The table below lists the mean nearest-neighbour distance and surface energy of 7 films that contain aluminium. All values were calculated with SevenNet-l3i5 in SevenNet.

| crystal | crystal structure | film | mean nearest-neighbour distance (Å) | surface energy (J/m²) |
|---|---|---|---|---|
| AlGa4P5(100) | Imm2 | 7.8 Å | 2.34 | 0.7 |
| Al2AsP(11-20) | P3m1 | 5.9 Å | 2.38 | 0.8 |
| Al2Pt(111) | antifluorite | 13.6 Å | 2.53 | 1.0 |
| ZrAl3(100) | I4/mmm | 10.0 Å | 2.83 | 1.5 |
| Al6CoNi3Ru2(010) | Cmmm | 18.7 Å | 2.49 | 1.7 |
| GaAlN2(11-20) | P3m1 | 4.7 Å | 1.86 | 2.0 |
| VMn2Al(110) | Heusler | 6.1 Å | 2.48 | 2.2 |

The highest surface energy in the table belongs to VMn2Al(110) (2.2 J/m²), and the lowest belongs to AlGa4P5(100) (0.7 J/m²). No consistent pattern links the mean nearest-neighbour distance to the surface energy here.